For 16 crystals that contain lead, the formation energy, shear modulus and elastic constant C12 were calculated with MACE-MPA-0 using MACE. The results are collected in the following table.

| crystal | formation energy (eV/atom) | shear modulus (GPa) | C12 (GPa) |
|---|---|---|---|
| TiPbTeO2 (P4/mmm) | -1.288 | 30.8 | 118 |
| Ta3Nb3Pb2 (R32) | 0.161 | 57.3 | 112 |
| CaPbO2 (P-6m2) | -1.974 | 29.5 | 91 |
| PbSb2O6 (P-31m) | -1.614 | 43.3 | 90 |
| PbTiO3 (P4mm) | -2.482 | 41.5 | 81 |
| Ba3ZrPb2O9 (P4/mmm) | -2.346 | 61.5 | 62 |
| NaLaPb2O6 (P4/mmm) | -1.688 | 49.9 | 61 |
| HfSi3PbO9 (P-6c2) | -2.920 | 48.2 | 60 |
| ZnPbSe2 (R-3m) | -0.457 | 12.9 | 55 |
| InPbO2 (P4/mmm) | -1.000 | 29.8 | 55 |
| TiSnPb2O6 (I4mm) | -1.986 | 17.5 | 49 |
| BeAg2PbSe4 (I-4) | -0.304 | 11.9 | 46 |
| MoPb2 (P6_422) | 0.749 | 30.9 | 37 |
| CdPbTe2 (R-3m) | -0.372 | 16.0 | 34 |
| BaPbSO6 (F-43m) | -1.249 | 14.2 | 8 |
| ThPbBr6 (P-31c) | -1.617 | 7.2 | 6 |

Ordering the crystals by shear modulus shows that the elastic constant C12 mostly follows. Those with a higher shear modulus usually have a higher elastic constant C12. A counterexample is provided by Ba3ZrPb2O9 and TiPbTeO2. The former has the higher shear modulus, 61.5 GPa as opposed to 30.8 GPa, but the lower elastic constant C12, 62 GPa as opposed to 118 GPa.